## Films that contain silver: surface energy, work function and mean nearest-neighbour distance

This table holds calculated surface energy, work function and mean nearest-neighbour distance for 8 films that contain silver. The method was PBE, and the program was VASP.

```
crystal       crystal structure    film  surface energy (J/m²)  work function (eV)  mean nearest-neighbour distance (Å)
InAg(100)                  C2/m  14.4 Å                    0.4               4.002                               2.9386
InAg2(11-20)               R-3m   6.3 Å                    0.5               4.155                               2.8786
InAg3(11-20)              P-6m2   7.7 Å                    0.5               4.050                               2.8598
CaAg(001)                  Cmcm   7.0 Å                    0.6               3.248                               3.0143
LiAg(10-10)                R-3m   5.9 Å                    0.7               3.634                               2.7017
Zn3Ag(11-20)              P-6m2   5.7 Å                    0.8               4.255                               2.5353
AgO(001)                 P2_1/c   5.4 Å                    0.8               6.074                               2.0742
CaAgP(10-10)              P-62m  18.3 Å                    0.9               2.547                               2.7338
```

The largest mean nearest-neighbour distance is that of CaAg(001), at 3.0143 Å, and the smallest is that of AgO(001), at 2.0742 Å. Crystals with a higher surface energy mostly have a smaller mean nearest-neighbour distance. The tendency fails for CaAg(001) and InAg2(11-20): surface energy 0.6 J/m² against 0.5 J/m², mean nearest-neighbour distance 3.0143 Å against 2.8786 Å. The crystal with the higher surface energy, CaAg(001), has the larger mean nearest-neighbour distance.